## Calculated volume per atom and density of elemental crystals

Calculations were carried out with VASP at the RPBE level for 11 elemental crystals. The volume per atom and density obtained are listed below. Volumes calculated with RPBE are usually slightly larger than measured ones, so the densities come out slightly too low.

| crystal | structure | volume per atom (Å³) | density (g/cm³) |
|---|---|---|---|
| Co | bcc | 10.81 | 9.1 |
| Sr | P6/mmm | 59.14 | 2.5 |
| K | Pm-3m | 86.30 | 0.8 |
| Ca | fcc | 44.55 | 1.5 |
| Sr | bcc | 58.04 | 2.5 |
| Ge | bcc | 19.82 | 6.1 |
| Rb | Pm-3m | 109.10 | 1.3 |
| Rb | fcc | 101.06 | 1.4 |
| Ag | hcp | 18.63 | 9.6 |
| Ge | Cmcm | 19.79 | 6.1 |
| Cu | fcc | 12.46 | 8.5 |

The density ranges from 0.8 g/cm³ for K to 9.6 g/cm³ for Ag. The volume per atom and the density are found to change in opposite directions in most cases. Not every pair fits. For Sr (P6/mmm) the volume per atom is 59.14 Å³ and the density is 2.5 g/cm³. For Ca they are 44.55 Å³ and 1.5 g/cm³. The density of Sr (P6/mmm) is higher, although its volume per atom is larger. Although a larger volume per atom is found for Sr (P6/mmm) than for Ca, Sr (P6/mmm) is the denser of the two. This is explained by the heavier atoms of Sr (P6/mmm): the mean atomic mass is 88 u for Sr (P6/mmm) against 40 u for Ca. As density is the mean atomic mass divided by the volume per atom, the heavier atoms outweigh the larger volume.